For this exercise I calculated the minimum direct gaps of 15 crystals that contain zinc with PBE0, running VASP 6.6.1, and collected the results in the table below. All calculations start from structures relaxed with another method, PBE. The formula alone fixes the mean atomic mass, so this column does not depend on the calculations.

| crystal | minimum direct gap (eV) | mean atomic mass (u) |
|---|---|---|
| Ba3ZnP2O (P4/mmm) | 2.071 | 79.33 |
| MgZn3Te2S2 (P3m1) | 2.108 | 67.47 |
| Mg5ZnO6 (C2/m) | 6.193 | 23.57 |
| MgZn2Se3 (P3m1) | 3.173 | 65.33 |
| Zn5CdO6 (P3m1) | 2.350 | 44.61 |
| SrMgZnN2 (P2/c) | 2.844 | 41.06 |
| Zn5CdS6 (P3m1) | 3.382 | 52.64 |
| CaMgZnN2 (P2/c) | 3.121 | 31.56 |
| Zn3HgTe2SeS (Cm) | 1.816 | 95.37 |
| ZnPb2S3 (P-3m1) | 1.709 | 95.99 |
| MgZn2Te3 (P3m1) | 2.794 | 89.64 |
| ZnCdTe2 (P3m1) | 2.122 | 108.25 |
| MgZn2S3 (P3m1) | 4.146 | 41.87 |
| Zn6TeS5 (P3m1) | 1.760 | 56.68 |
| Zn5PbS6 (P3m1) | 2.687 | 60.54 |

- Crystals with a higher mean atomic mass mostly have a smaller minimum direct gap.
- Among the exceptions I count MgZn2Te3 and Zn6TeS5. Here the crystal with the higher mean atomic mass, MgZn2Te3 (89.64 u against 56.68 u), has the larger minimum direct gap (2.794 eV against 1.760 eV).
- Averaged over the 7 crystals that contain magnesium, the minimum direct gap is 3.483 eV, against 2.237 eV for the rest.